Carbon-doped crystals that contain nitrogen: computed gap between filled and empty levels and maximum atomic spin moment

For 14 carbon-doped crystals that contain nitrogen, the gap between filled and empty levels and maximum atomic spin moment given here come from r2SCAN calculations run in VASP. Before these calculations, all structures had been relaxed with PBEsol.

```
crystal,crystal structure,defect,gap between filled and empty levels (eV),max. spin moment of an atom (μB)
Si3Ge3N8,R3,"C-doped, cell of 28 atoms",1.63,0.38
Al2GaN3,I4/mmm,"C-doped, cell of 30 atoms",0.00,0.20
LiH2N,I-4,"C-doped, cell of 32 atoms",2.36,0.42
Si5GeN8,I-4,"C-doped, cell of 28 atoms",1.68,0.40
Si2GeN4,P2_1/m,"C-doped, cell of 28 atoms",1.29,0.40
AlN,wurtzite,"C-doped, cell of 36 atoms",0.79,0.31
GaAlN2,P3m1,"C-doped, cell of 36 atoms",0.00,0.26
Ge3Sn3N8,R3,"C-doped, cell of 28 atoms",0.97,0.41
Si3N4,I-43d,"C-doped, cell of 28 atoms",1.66,0.38
Ge3N4,P6_3/m,"C-doped, cell of 28 atoms",1.28,0.42
Ge2SnN4,Imma,"C-doped, cell of 28 atoms",0.00,0.29
Y2ScAlN4,R3m,"C-doped, cell of 32 atoms",0.31,0.31
InAlN2,R3m,"C-doped, cell of 28 atoms",0.00,0.25
Al3NO3,R-3m,"C-doped, cell of 28 atoms",0.00,0.39
```

For the 6 crystals that contain aluminium, the mean maximum atomic spin moment comes to 0.29 μB, while the other crystals give 0.39 μB. Crystals with a larger gap between filled and empty levels mostly have a larger maximum atomic spin moment as well, though not without exception. Compare C-doped Si3N4 with C-doped Ge3Sn3N8: the gap between filled and empty levels is 1.66 eV against 0.97 eV, while the maximum atomic spin moment is 0.38 μB against 0.41 μB, so the maximum atomic spin moment of C-doped Si3N4 is smaller despite its larger gap between filled and empty levels. C-doped AlN and C-doped Al3NO3 likewise break the trend. The gap between filled and empty levels of C-doped AlN is larger, at 0.79 eV compared with 0.00 eV, whereas its maximum atomic spin moment is smaller: 0.31 μB against 0.39 μB for C-doped Al3NO3.